I used VASP 6.6.1 with r2SCAN to calculate the density of states near the Fermi level and work function of 19 films with (001) faces. The table collects the results. For the structures I relied on a prior relaxation with PBEsol.

| crystal | crystal structure | film | DOS within 0.2 eV of the Fermi level (states/eV per atom) | work function (eV) |
|---|---|---|---|---|
| Ti(001) | fcc | 4.1 Å | 1.218 | 4.061 |
| NiPd(001) | C2/m | 4.3 Å | 1.194 | 5.014 |
| VNi2(001) | Immm | 11.3 Å | 1.168 | 4.956 |
| Co2NiCu2(001) | Immm | 6.2 Å | 0.959 | 4.287 |
| CoPt(001) | P2/m | 19.4 Å | 0.863 | 5.275 |
| FeGe(001) | P2_13 | 6.9 Å | 0.597 | 4.453 |
| CaAg(001) | – | 14 Å, Ag at the surface | 0.595 | 3.057 |
| Ti2WSi6(001) | C222 | 12.9 Å | 0.573 | 3.730 |
| W2Mo(001) | Fmmm | 13.4 Å | 0.553 | 4.838 |
| Ta2NbV2C5(001) | Immm | 23.0 Å | 0.504 | 4.085 |
| TiNiSi2(001) | Pmmn | 4.8 Å | 0.485 | 3.871 |
| Fe2CoNi(001) | Cmcm | 4.0 Å | 0.465 | 4.828 |
| BaNi2As2(001) | C2/m | 3.9 Å | 0.465 | 4.480 |
| NiS2(001) | Pa-3 | 5.5 Å | 0.426 | 5.128 |
| ZrTi4N5(001) | Immm | 15.1 Å | 0.422 | 2.880 |
| AuSn4(001) | Ccce | 6.4 Å | 0.370 | 4.163 |
| NiSi(001) | – | 11 Å, Ni at the surface | 0.355 | 4.461 |
| MgAl2Cu(001) | Cmcm | 14.2 Å | 0.323 | 4.331 |
| TaNb2C3(001) | I4/mmm | 13.4 Å | 0.291 | 3.432 |

In these data the work function shows no clear dependence on the density of states near the Fermi level.